Computed formation energy, density of states near the Fermi level and density for crystals of space group R-3m

We calculated the formation energy, density of states near the Fermi level and density of 15 crystals of space group R-3m with LDA, using SIESTA 5.4.2, and collected the results in the table.

```
crystal     formation energy (eV/atom)  DOS within 0.2 eV of the Fermi level (states/eV per atom)  density (g/cm³)
Hf2Nb2MoC5                     -0.6997                                                        0.3           10.431
Zr3TaN4                        -2.2319                                                        0.3            9.410
TiNiSi4                        -0.4242                                                        0.3            4.269
AlAu                           -0.3383                                                        0.3           11.455
Hf2NO                          -2.5542                                                        0.4           14.381
TaNb3N4                        -1.6231                                                        0.4           10.320
Sc2Ni3S2                       -0.9698                                                        0.5            5.592
In2Ni3S2                       -0.5348                                                        0.5            7.352
PtTe                           -0.2052                                                        0.5           12.035
Nb2V2MoC5                      -0.4508                                                        0.5            7.475
GaPbTe                          0.0088                                                        0.5            7.295
FePd                            0.0711                                                        0.8           10.489
Al4NiRhMo2                     -0.3034                                                        1.1            7.155
NiMo                            0.2096                                                        1.2           10.114
CoRuMo4                         0.7097                                                        1.4            9.601
```

The highest density in the table belongs to Hf2NO (14.381 g/cm³), the lowest to TiNiSi4 (4.269 g/cm³). Sorting by density of states near the Fermi level does not sort the crystals by density in any clear way, so the two seem unrelated in this table. Averaged over the 5 crystals that contain nickel, the density is 6.896 g/cm³. The remaining crystals average 10.289 g/cm³.